# The surface energy and mean nearest-neighbour distance of films that contain boron

For 18 films that contain boron, the following table gives the surface energy and mean nearest-neighbour distance. All values were calculated with PBEsol, using GPAW.

| crystal | crystal structure | film | surface energy (J/m²) | mean nearest-neighbour distance (Å) |
|---|---|---|---|---|
| Ga2BSb2As(100) | Imm2 | 4.0 Å | 0.5 | 2.2254 |
| Al2BAsP2(100) | I-4m2 | 5.5 Å | 1.0 | 2.1993 |
| InBAs2(11-20) | P3m1 | 7.5 Å | 0.1 | 2.1951 |
| TaNbB2(010) | Amm2 | 9.8 Å | 4.4 | 2.0816 |
| ScTaB2(100) | Pmn2_1 | 9.4 Å | 2.9 | 2.0697 |
| TaB(001) | Cmcm | 6.3 Å | 3.8 | 2.0543 |
| BAs(110) | zinc blende | 8.4 Å | 1.7 | 2.0328 |
| ScB2(11-20) | P6/mmm | 7.8 Å | 3.3 | 1.9598 |
| CuBS2(110) | I-42d | 5.3 Å | 0.4 | 1.9481 |
| B3AsP2(11-20) | P3m1 | 8.1 Å | 2.0 | 1.9413 |
| BPS4(100) | I-4 | 13.2 Å | 0.6 | 1.9397 |
| FeNiB2(010) | P2_1/m | 7.5 Å | 3.2 | 1.9239 |
| BP(10-10) | wurtzite | 13.8 Å | 1.7 | 1.9207 |
| FeB(001) | Pnma | 7.9 Å | 3.3 | 1.9095 |
| BaB6(110) | Pm-3m | 15.0 Å | 2.8 | 1.9082 |
| AlB2(10-11) | P6/mmm | 10.2 Å | 1.8 | 1.8975 |
| SrB6(110) | Pm-3m | 5.9 Å | 3.0 | 1.8532 |
| ScBN2(11-20) | P3m1 | 9.1 Å | -1.6 | 1.6033 |

The surface energy ranges from -1.6 J/m² for ScBN2(11-20) to 4.4 J/m² for TaNbB2(010). In this table, mean nearest-neighbour distance and surface energy show no clear relation to each other.